**Calculated mean nearest-neighbour distance, formation energy and density of crystals that contain copper**

SIESTA calculations with vdW-DF-cx gave the mean nearest-neighbour distance, formation energy and density of the 10 crystals that contain copper tabulated below.

| crystal | structure | mean nearest-neighbour distance (Å) | formation energy (eV/atom) | density (g/cm³) |
|---|---|---|---|---|
| GaCuBr4 | C2/m | 2.58 | -0.8751 | 5.06 |
| CuAg3Br4 | P-43m | 2.55 | -0.4106 | 5.23 |
| AlGaCu2O4 | P-3m1 | 1.89 | -1.8017 | 5.63 |
| GaCuI4 | C2/m | 2.83 | -0.6868 | 5.74 |
| In3Cu5O4 | C2/m | 2.01 | -0.4217 | 6.40 |
| TiCu | WC type | 2.66 | 0.1040 | 6.67 |
| Cu4Te3Se | P4mm | 2.57 | 0.0516 | 6.97 |
| Cu2SnSb | P-6m2 | 2.63 | 0.0629 | 7.90 |
| InCu2Sb | P-6m2 | 2.61 | 0.0736 | 8.04 |
| Cu3AuSn4 | Pmma | 2.66 | 0.0063 | 8.93 |

As a rule, the formation energy is higher where the density is higher. Against this, Cu3AuSn4 has a higher density than TiCu (8.93 g/cm³ against 6.67 g/cm³) but a lower formation energy (0.0063 eV/atom against 0.1040 eV/atom). The density averages 5.48 g/cm³ among the 3 crystals that contain gallium and 7.16 g/cm³ among the others.